# Calculated net spin moment per atom and volume per atom of crystals of space group R-3m that contain cobalt

Calculated values of net spin moment per atom and volume per atom for 11 crystals of space group R-3m that contain cobalt follow. Method: PBE. Program: VASP 6.6.1. Mean atomic mass: from the formula, not computed.

<table>
<tr><th>crystal</th><th>mean atomic mass (u)</th><th>net moment per atom (μB)</th><th>volume per atom (Å³)</th></tr>
<tr><td>Al2CoB6</td><td>19.8</td><td>0.198</td><td>8.29</td></tr>
<tr><td>LiCo7O8</td><td>34.2</td><td>0.190</td><td>9.23</td></tr>
<tr><td>MnCoO2</td><td>36.5</td><td>0.500</td><td>10.12</td></tr>
<tr><td>Co2NiCu</td><td>60.0</td><td>0.967</td><td>11.15</td></tr>
<tr><td>Fe4Co3</td><td>57.2</td><td>2.157</td><td>11.46</td></tr>
<tr><td>Cr4AlGa3Co8</td><td>57.2</td><td>0.754</td><td>11.68</td></tr>
<tr><td>Mn4Ga3Co8Ge</td><td>60.8</td><td>1.079</td><td>11.69</td></tr>
<tr><td>Y2Mn5Co12</td><td>61.0</td><td>0.912</td><td>12.50</td></tr>
<tr><td>ScCoNi2</td><td>55.3</td><td>0.403</td><td>12.85</td></tr>
<tr><td>Co3Sn2S2</td><td>68.3</td><td>0.143</td><td>15.76</td></tr>
<tr><td>YMn3Co</td><td>62.5</td><td>0.671</td><td>16.15</td></tr>
</table>

Fe4Co3 has the largest net spin moment per atom in the table (2.157 μB), and Co3Sn2S2 has the smallest net spin moment per atom (0.143 μB). No clear relation between the mean atomic mass and the net spin moment per atom is seen in this table.